### Overview of crystals of space group I-4 with calculated effective electron mass, band gap and density

The values in this table come from PBEsol calculations in VASP and cover the effective electron mass, band gap and density of 14 crystals of space group I-4.

| crystal | electron mass (mₑ) | band gap (eV) | density (g/cm³) |
|---|---|---|---|
| YV2GaO8 | 3.052 | 1.83 | 5.036 |
| LiLaW2O8 | 1.897 | 4.03 | 6.745 |
| Zr2NbAlO8 | 1.337 | 2.96 | 5.654 |
| ZrTi2SnO8 | 1.160 | 2.35 | 5.635 |
| ZrTiS4 | 1.111 | 1.51 | 2.824 |
| BaSrCaWO6 | 0.939 | 3.04 | 6.388 |
| BaCaW2S8 | 0.938 | 1.10 | 4.365 |
| BaCaTiSnO6 | 0.748 | 2.94 | 5.806 |
| ZrSiGeSnO8 | 0.369 | 2.71 | 5.992 |
| Be2GeSnP4 | 0.327 | 0.76 | 3.763 |
| ScGaIn2N4 | 0.274 | 1.54 | 5.913 |
| ZnBeGe2N4 | 0.250 | 2.40 | 5.597 |
| ZnHgSiSe4 | 0.123 | 1.02 | 5.957 |
| AlGaIn2P4 | 0.118 | 1.43 | 4.128 |

The density ranges from 2.824 g/cm³ for ZrTiS4 to 6.745 g/cm³ for LiLaW2O8. Crystals with a larger band gap mostly have a higher density as well. The tendency does not hold between YV2GaO8 and ZnHgSiSe4: the band gap is 1.83 eV for YV2GaO8 and 1.02 eV for ZnHgSiSe4, but the density is 5.036 g/cm³ for YV2GaO8 and 5.957 g/cm³ for ZnHgSiSe4, so YV2GaO8 has the lower density. For the 7 crystals that contain oxygen, the mean density comes to 5.894 g/cm³. The remaining crystals average 4.650 g/cm³.

The band gaps from PBEsol tend to be smaller than the measured gaps. Whether each of these crystals can actually be made lies outside what such calculations show, and some exist only on paper.